A table of band gaps for crystals with the wurtzite structure

Calculations with PBEsol, carried out in FLEUR, give the band gaps of the 10 crystals with the wurtzite structure listed below. Structural relaxation had already been done with r2SCAN, and the calculations use those structures. No calculation is needed for the mean atomic mass, which is given by the formula.

```
crystal,band gap (eV),mean atomic mass (u)
AlN,4.16,20.49
ZnO,0.71,40.69
AlAs,1.61,50.95
InN,0.00,64.41
CdS,1.03,72.23
InP,0.56,72.90
InS,0.00,73.44
InAs,0.00,94.87
PtS,0.00,113.57
InSb,0.00,118.29
```

- On the whole, a larger band gap goes with a lower mean atomic mass in this table.
- Compared with InN, InP has the larger band gap (0.56 eV against 0.00 eV). Even so, its mean atomic mass is higher: 72.90 u against 64.41 u.
- A mean band gap of 0.11 eV is found for the 5 crystals that contain indium, compared with 1.50 eV for the others.

Compared with measurement, band gaps from PBEsol are usually too small.